### Values of defect formation energy and density of states near the Fermi level calculated for point defects in crystals that contain selenium

The 12 point defects in crystals that contain selenium in the table were treated with r2SCAN+D3(BJ) in GPAW, and their defect formation energy and density of states near the Fermi level are given as calculated.

| crystal | crystal structure | defect | defect formation energy (eV) | DOS within 0.4 eV of the Fermi level (states/eV per atom) |
|---|---|---|---|---|
| PtSeS | P-3m1 | Se-on-S antisite, cell of 24 atoms | 0.065 | 0.129 |
| TiSe2 | CdI2 type | F interstitial, cell of 28 atoms | -1.306 | 0.202 |
| HfTiTe2Se2 | P3m1 | Hf-on-Ti antisite, cell of 24 atoms | -0.597 | 0.220 |
| NbBSe | R-3m | Se vacancy, cell of 23 atoms | 2.582 | 0.242 |
| Pt3TeSe4S | Cm | Te-on-Pt antisite (next to 2 S and 4 Se), cell of 27 atoms | 1.717 | 0.249 |
| TaSnSe4 | P2/m | Se vacancy (next to 2 Sn and 1 Ta), cell of 23 atoms | 1.133 | 0.258 |
| Zr2Pt3Se7S3 | P3m1 | Zr vacancy (next to 6 Se), cell of 44 atoms | 8.139 | 0.264 |
| TaWSe2S2 | P3m1 | S vacancy (next to 3 W), cell of 23 atoms | 4.061 | 0.378 |
| NbW3Se6S2 | P3m1 | W vacancy (site 1 of 3), cell of 35 atoms | 5.257 | 0.408 |
| NbMoSe2S2 | P-6m2 | Se-on-Mo antisite, cell of 24 atoms | 5.120 | 0.522 |
| TaMoSe2S2 | P-6m2 | Mo vacancy, cell of 23 atoms | 5.583 | 0.639 |
| NbMoSe4 | P-6m2 | Mo vacancy, cell of 23 atoms | 5.539 | 0.703 |

Ordered by density of states near the Fermi level, the crystals fall roughly into the same order of defect formation energy. One departure from this trend concerns the Se-on-Mo antisite in NbMoSe2S2 and the Zr vacancy in Zr2Pt3Se7S3. Although the density of states near the Fermi level of the Se-on-Mo antisite in NbMoSe2S2 is higher (0.522 states/eV per atom versus 0.264 states/eV per atom), its defect formation energy is lower (5.120 eV versus 8.139 eV). The same irregularity appears for the Se vacancy in TaSnSe4 relative to the Se vacancy in NbBSe: a higher density of states near the Fermi level of 0.258 states/eV per atom, compared with 0.242 states/eV per atom, goes with a lower defect formation energy of 1.133 eV, compared with 2.582 eV. Splitting the table into the 3 crystals that contain molybdenum and the rest gives a mean defect formation energy of 5.414 eV for the first group and 2.339 eV for the second. At the top of the defect formation energy scale stands the Zr vacancy in Zr2Pt3Se7S3 with 8.139 eV, at the bottom the F interstitial in TiSe2 with -1.306 eV.

The defects carry no charge, and their energies assume exchange of atoms with the pure elements.